Below are minimum direct gap and ionisation energy for 8 films that contain lead. All values come from r2SCAN calculations run in GPAW. The crystal structures had been relaxed with PBEsol before these calculations.

| crystal | crystal structure | film | minimum direct gap (eV) | ionisation energy (eV) |
|---|---|---|---|---|
| Ge3Pb2Te5(11-20) | – | 10 Å, Pb at the surface | 0.37 | 4.0 |
| SnPb2TeSe2(100) | Immm | 8.7 Å | 0.46 | 4.2 |
| Cd2Pb3Te5(100) | C2/m | 6.4 Å | 0.56 | 4.8 |
| PbSe(001) | rock salt | 9.3 Å | 0.94 | 4.5 |
| PbTe(001) | rock salt | 9.6 Å | 0.97 | 4.6 |
| Pb2SeS(100) | Pmn2_1 | 8.6 Å | 1.36 | 4.7 |
| CdPbTe2(11-20) | R-3m | 4.4 Å | 1.70 | 5.1 |
| PbF2(111) | fluorite | 3.4 Å | 4.77 | 6.9 |

The ionisation energy ranges from 4.0 eV for Ge3Pb2Te5(11-20) to 6.9 eV for PbF2(111). In general, the minimum direct gap increases with the ionisation energy, though not in every case.

Cd2Pb3Te5(100) and PbTe(001) go against this. Cd2Pb3Te5(100) has the higher ionisation energy (4.8 eV against 4.6 eV), yet its minimum direct gap, 0.56 eV, is smaller than that of PbTe(001), 0.97 eV. Splitting the table by whether the crystals contain tellurium gives a mean ionisation energy of 4.5 eV for those 5 and 5.4 eV for the others.